**Table of maximum gap near the Fermi level and defect formation energy for tellurium vacancies**

This table contains 11 tellurium vacancies together with their maximum gap near the Fermi level and defect formation energy, each calculated with PBE as implemented in VASP.

| crystal | crystal structure | defect | max. gap near the Fermi level (eV) | defect formation energy (eV) |
|---|---|---|---|---|
| Zn2BeTeS2 | Imm2 | Te vacancy, cell of 29 atoms | 1.8 | 2.0 |
| KLiTe | P4/nmm | Te vacancy, −1% biaxial strain in the (001) plane, cell of 23 atoms | 1.3 | 4.0 |
| Ga2TeSe | – | Te vacancy (site 3 of 3), sheet, cell of 35 atoms | 1.1 | 2.1 |
| MgCd3Te4 | P3m1 | Te vacancy (site 1 of 4), cell of 31 atoms | 1.1 | 2.5 |
| Mg2Cd3Te5 | R3m | Te vacancy (site 3 of 5), cell of 29 atoms | 0.8 | 3.6 |
| Zn4TeSe2S | P3m1 | Te vacancy, cell of 31 atoms | 0.8 | 2.4 |
| MgTe | P6_422 | Te vacancy, cell of 23 atoms | 0.6 | 1.8 |
| Sb2Te3 | – | Te vacancy (3-fold site), sheet, cell of 44 atoms | 0.5 | 1.0 |
| Cs2Te3 | Cmc2_1 | Te vacancy (5-fold site), cell of 29 atoms | 0.4 | 0.0 |
| Bi2Sb2Te3S3 | – | Te vacancy (site 1 of 3), sheet, cell of 19 atoms | 0.3 | 1.4 |
| SnTe | rock salt | Te vacancy, cell of 31 atoms | 0.3 | 1.2 |

The defect formation energy tends to increase with the maximum gap near the Fermi level: crystals whose maximum gap near the Fermi level is larger mostly have a higher defect formation energy. One deviation concerns the Te vacancy in Zn2BeTeS2 and the Te vacancy in Mg2Cd3Te5: with 1.8 eV against 0.8 eV, the Te vacancy in Zn2BeTeS2 has the larger maximum gap near the Fermi level, yet its defect formation energy, 2.0 eV, is lower than the 3.6 eV of the Te vacancy in Mg2Cd3Te5. Energies are reported for neutral defects, with atoms added or removed relative to the pure elements.